Calculations with PET-OMat-S+D3(BJ) in UPET supplied the change in volume per atom and distance to the site's neighbours shown for the 16 phosphorus-doped crystals that contain sulfur in this table.

```
crystal     crystal structure                                                                defect  change in volume (%)  mean distance to neighbours (Å)
SnSeS                    P3m1  P-doped, +0.75% biaxial strain in the (0001) plane, cell of 27 atoms                  -3.0                            2.587
Sn3Se5S                  P3m1                                             P-doped, cell of 36 atoms                  -2.8                            2.621
InBi3Se3S3                 Cm                                             P-doped, cell of 30 atoms                  -1.6                            2.920
HfTiSe2S2                P3m1                                             P-doped, cell of 24 atoms                  -1.5                            2.566
BiSbTe2S                  R3m     P-doped, +1% biaxial strain in the (0001) plane, cell of 35 atoms                  -1.3                            3.128
ZrTiSeS3                 P3m1                                             P-doped, cell of 24 atoms                  -1.1                            2.458
Ga4TeSe2S                P3m1                                             P-doped, cell of 32 atoms                  -0.6                            2.363
Mo4TeSeS6                P3m1                                             P-doped, cell of 36 atoms                  -0.5                            2.448
WMoSe2S2                 P3m1   P-doped, −1.5% biaxial strain in the (0001) plane, cell of 24 atoms                  -0.4                            2.430
WSeS                    P-6m2                                             P-doped, cell of 36 atoms                  -0.2                            2.453
PtSn3SeS7                 R3m                                             P-doped, cell of 48 atoms                  -0.2                            2.582
TaCu3S4                 P-43m                                             P-doped, cell of 32 atoms                  -0.1                            2.320
HfSeS                    P3m1   P-doped, +1.5% biaxial strain in the (0001) plane, cell of 27 atoms                  -0.1                            2.537
HfS2                CdI2 type                                             P-doped, cell of 27 atoms                   0.0                            2.545
Zn3CdS4                  P3m1                                             P-doped, cell of 32 atoms                   0.2                            2.403
Zn2SeS                 P6_3mc                                             P-doped, cell of 32 atoms                   0.5                            2.278
```

The distance to the site's neighbours and the change in volume per atom largely move against each other, and a smaller change in volume per atom is found mostly among the crystals whose distance to the site's neighbours is larger. Compare P-doped HfS2 with P-doped Ga4TeSe2S. The former has the larger distance to the site's neighbours, 2.545 Å against 2.363 Å, but its change in volume per atom is larger, 0.0 % against -0.6 %. The distance to the site's neighbours ranges from 2.278 Å for P-doped Zn2SeS to 3.128 Å for P-doped BiSbTe2S.